Listed below are the volume per atom and net spin moment per atom of 19 crystals of space group P4/mmm, as calculated with PBE using VASP 6.6.1.

```
crystal,volume per atom (Å³),net moment per atom (μB)
ScCr2CuS4,16.60,0.000
V8NiCuAg2,13.79,0.000
Mg2CrFe,16.76,0.000
TaAl2Ni9,11.59,0.032
YGa3Fe,17.17,0.067
MnAlRu6,13.66,0.089
V2SiN,11.78,0.109
AlCo6Mo,11.27,0.152
MgVSO2,13.80,0.199
Ta4Co2WMo,15.81,0.255
FePtIr6,14.34,0.299
SrRu2PbO6,12.60,0.370
Lu5Fe15C4,12.25,0.781
TaAl4Co15,11.54,0.866
MnIn2Co,16.58,1.000
MnGa,13.46,1.248
Fe6SiGe,11.70,1.572
NaEuTl2,29.59,1.776
GaFe6Pt,12.49,1.834
```

A systematic dependence of the net spin moment per atom on the volume per atom cannot be identified from these data.